Consider the following 6 crystals of space group Cm. Their minimum direct gaps were calculated using VASP at the CAM-B3LYP level, and the results are given in the table. All geometries were taken from earlier relaxations with r2SCAN. We should add that the mean atomic mass comes from the formula of each crystal rather than from the calculations.

```
crystal,minimum direct gap (eV),mean atomic mass (u)
Ga3SbAsP,3.6,72.80
B3SbAsP,4.7,43.35
Al5Ga3Sb4As4,3.0,70.68
Al3SbAsP,4.3,51.43
Al5Ga3As4P4,3.6,47.98
In3SbAsP,2.6,95.35
```

As a general tendency, where the minimum direct gap is larger, the mean atomic mass is lower. This does not hold for every pair. Although the minimum direct gap of Ga3SbAsP (3.6 eV) is larger than that of Al5Ga3Sb4As4 (3.0 eV), the mean atomic mass of Ga3SbAsP is higher: 72.80 u against 70.68 u.